Maximum atomic spin moment and maximum gap near the Fermi level for a set of point defects in crystals that contain nitrogen

Calculated values of maximum atomic spin moment and maximum gap near the Fermi level are reported here for 11 point defects in crystals that contain nitrogen. All calculations used TPSS as implemented in VASP. Prior to these calculations, all structures had been relaxed with PBE.

| crystal | crystal structure | defect | max. spin moment of an atom (μB) | max. gap near the Fermi level (eV) |
|---|---|---|---|---|
| Si5GeN8 | I-4 | Si vacancy (site 2 of 2), cell of 27 atoms | 0.502 | 2.653 |
| Al5GaN6 | Cm | Al vacancy (site 4 of 5), cell of 35 atoms | 0.443 | 2.404 |
| Si3N4 | P31c | C-doped, cell of 28 atoms | 0.369 | 2.288 |
| Si2GeN4 | Cc | Ge vacancy, cell of 27 atoms | 0.508 | 2.226 |
| ZnAl6SnN8 | Pm | N vacancy (site 4 of 6), cell of 31 atoms | 0.097 | 1.966 |
| Si3Ge3N8 | R3 | Ge vacancy, cell of 27 atoms | 0.530 | 1.899 |
| MgSiN2 | Pna2_1 | 12.5% O | 0.231 | 1.883 |
| SiGeSnN4 | Cm | Ge vacancy (6-fold site), cell of 27 atoms | 0.337 | 1.284 |
| Sr2NCl | R-3m | C-doped, cell of 28 atoms | 0.357 | 1.172 |
| SiGe5N8 | I-4 | Ge vacancy (site 1 of 2), cell of 27 atoms | 0.515 | 0.976 |
| Sr2LiCoN2 | P4_2/mnm | Li-on-Co antisite, cell of 24 atoms | 1.551 | 0.458 |

Within this set, maximum atomic spin moment does not follow maximum gap near the Fermi level in any clear way.